# Summary of Fermi velocity and density of states near the Fermi level in crystals of two elements

The table lists the Fermi velocity and density of states near the Fermi level of 8 crystals of two elements, calculated with PBE in CP2K. Prior to these calculations, each structure was relaxed using r2SCAN+D3(BJ).

| crystal | structure | mean Fermi velocity (×10⁵ m/s) | DOS within 0.2 eV of the Fermi level (states/eV per atom) |
|---|---|---|---|
| PdBi2 | I4/mmm | 8.63 | 0.425 |
| WP2 | I4/mmm | 7.17 | 0.517 |
| WAs2 | I4/mmm | 5.18 | 0.713 |
| Sr2N | R-3m | 4.78 | 0.316 |
| Ca2N | R-3m | 4.68 | 0.295 |
| WGe2 | I4/mmm | 4.65 | 0.269 |
| Mo2N | R-3m | 4.09 | 0.568 |
| Ba2N | R-3m | 2.87 | 0.616 |

In this table, density of states near the Fermi level and Fermi velocity show no clear relation.